# Lattice parameter a and density across a set of crystals with the rock-salt structure

We have now calculated the lattice parameter a and density for 18 crystals with the rock-salt structure, using SevenNet-l3i5 in SevenNet, and the results are collected in the table. The mean atomic mass in the table follows from the formula alone, so no calculation was needed for it.

```
crystal   a (Å)  density (g/cm³)  mean atomic mass (u)
InBi     6.3087             8.57                 161.9
DyAs     5.8272             7.97                 118.7
ScS      5.2233             3.59                  38.5
CeN      5.0469             7.96                  77.1
LiF      4.0850             2.53                  13.0
TaP      5.0423            10.98                 106.0
LiCl     5.1582             2.05                  21.2
MgTe     5.9759             4.73                  76.0
RbI      7.4952             3.35                 106.2
CdS      5.5058             5.75                  72.2
TbAs     4.1391             7.74                 116.9
CeP      5.7980             5.83                  85.5
TbP      4.0272             6.83                  95.0
ScSe     5.4804             5.00                  62.0
BaSe     6.6871             4.80                 108.2
NaBr     6.0400             3.10                  51.4
SmO      4.9650             9.03                  83.2
CuTe     5.4856             7.69                  95.6
```

As a rough rule here, the higher the mean atomic mass, the higher the density. BaSe and CeN go against this. The mean atomic mass of BaSe is higher (108.2 u versus 77.1 u), but its density, 4.80 g/cm³, is lower than the 7.96 g/cm³ of CeN.

Why is BaSe less dense than CeN when its atoms are heavier? They are spread out more, at 37.38 Å³ per atom compared with 16.07 Å³. Density is mean atomic mass over volume per atom, so the larger volume settles it. The density is highest for TaP and lowest for LiCl, with values of 10.98 g/cm³ and 2.05 g/cm³.